For 19 point defects in crystals that contain selenium, the distance to the site's neighbours and substitution energy shown below come from calculations with PET-OMAD-S, run in UPET 0.3.1.

```
crystal       crystal structure                                                              defect  mean distance to neighbours (Å)  substitution energy (eV)
Cu3BiSe4                  I-42m                                          Zr-doped, cell of 32 atoms                            2.560                      -2.4
InCuSe2                   I-42d                                           Y-doped, cell of 32 atoms                            2.710                      -2.3
PtSe2                         –                                   Hf-doped, sheet, cell of 36 atoms                            2.672                      -2.3
ScGe2SbSe5                    –                                   Cd-doped, sheet, cell of 36 atoms                            2.847                      -0.7
GeSe                          –                                   Al-doped, sheet, cell of 32 atoms                            2.449                      -0.7
NiSe2                      Pa-3                                           P-doped, cell of 24 atoms                            2.339                      -0.1
Zn2TeSe                    P3m1                                          Cd-doped, cell of 36 atoms                            2.685                       0.0
Zn2SeS                    P-4m2                                          Cd-doped, cell of 32 atoms                            2.498                       0.4
Zn3SeS2                    Imm2                                          Cd-doped, cell of 30 atoms                            2.536                       0.5
Cd6Se5S                      Cm                                          Te-doped, cell of 36 atoms                            2.774                       0.5
GeSe2                         –                                   Bi-doped, sheet, cell of 36 atoms                            2.793                       0.5
Ta4SeS                     P4mm                                           P-doped, cell of 24 atoms                            2.547                       0.6
Bi2Sb2Te3Se3               C2/m                                           P-doped, cell of 30 atoms                            2.691                       1.0
Bi2Sb4Te3Se6                  –                                    P-doped, sheet, cell of 30 atoms                            2.627                       1.0
Ge4Te2SeS                    Pm                                          Bi-doped, cell of 32 atoms                            2.943                       1.1
KNbSe2                 P6_3/mmc  As-doped, −2% biaxial strain in the (0001) plane, cell of 32 atoms                            2.604                       1.2
Li2Mg3As2Se              P4/mmm                                           P-doped, cell of 32 atoms                            2.553                       1.4
TaSeS                         –                                   As-doped, sheet, cell of 36 atoms                            2.584                       1.6
TiSeS                         –                                   Sb-doped, sheet, cell of 36 atoms                            2.804                       2.3
```

Looking at distance to the site's neighbours alone, Bi-doped Ge4Te2SeS leads with 2.943 Å, and P-doped NiSe2 trails with 2.339 Å. In this table, substitution energy and distance to the site's neighbours show no clear relation to each other. For distance to the site's neighbours, the 4 crystals that contain germanium average 2.758 Å, against 2.612 Å for the others. In these figures, the defects carry no charge, and atoms are exchanged with the pure elements.